Calculated mean nearest-neighbour distance and surface energy: films that contain silicon

Below are mean nearest-neighbour distance and surface energy for 12 films that contain silicon. The values were computed with Tersoff, using LAMMPS 22 Jul 2025.

| crystal | crystal structure | film | mean nearest-neighbour distance (Å) | surface energy (J/m²) |
|---|---|---|---|---|
| SiC7(11-20) | P3m1 | 6.6 Å | 1.58 | 0.70 |
| Si4C(11-20) | R3m | 7.0 Å | 2.09 | 0.74 |
| Si7C(11-20) | R3m | 9.1 Å | 2.16 | 0.80 |
| SiC(100) | Pmma | 7.5 Å | 1.77 | 0.90 |
| SiC2(11-20) | P3m1 | 7.3 Å | 1.68 | 1.24 |
| Si5C(100) | Imm2 | 7.1 Å | 2.00 | 1.25 |
| Si9C(100) | Imm2 | 7.3 Å | 2.12 | 1.25 |
| Si5C3(11-20) | P3m1 | 7.9 Å | 1.86 | 1.48 |
| Si3C(100) | Fmm2 | 8.5 Å | 1.90 | 1.57 |
| Si2C(11-20) | P3m1 | 4.8 Å | 1.94 | 1.59 |
| SiO2(010) | Cc | 13.2 Å | 1.63 | 1.64 |
| Si2C3(001) | C2/m | 16.9 Å | 1.68 | 2.32 |

Si7C(11-20) has the largest mean nearest-neighbour distance in the table (2.16 Å), SiC7(11-20) the smallest (1.58 Å). The data show no clear dependence of surface energy on mean nearest-neighbour distance.